## Minimum direct gaps of crystals of space group P-43m

The table below holds 6 crystals of space group P-43m. Its columns give the minimum direct gaps. The values come from calculations with HSE06+D3(BJ) in VASP 6.6.1. The crystal structures were relaxed beforehand with r2SCAN. Note the difference in origin: the mean atomic mass is set by the formula, while the other values are calculated.

```
crystal  mean atomic mass (u)  minimum direct gap (eV)
Si3P4                   29.74                      1.1
Al4As3P                 45.46                      2.0
Si3As4                  54.85                      1.0
Ga4As3P                 66.83                      1.8
In4As3P                 89.38                      0.7
Si3Bi4                 131.45                      0.5
```

Of all crystals in the table, Al4As3P has the largest minimum direct gap, at 2.0 eV. The smallest minimum direct gap belongs to Si3Bi4, at 0.5 eV. Look at the mean atomic mass and the minimum direct gap side by side. Where the mean atomic mass is higher, the minimum direct gap is mostly smaller. Al4As3P and Si3P4 do not fit the tendency. Al4As3P has a higher mean atomic mass (45.46 u, against 29.74 u for Si3P4). Its minimum direct gap is larger all the same (2.0 eV, against 1.1 eV).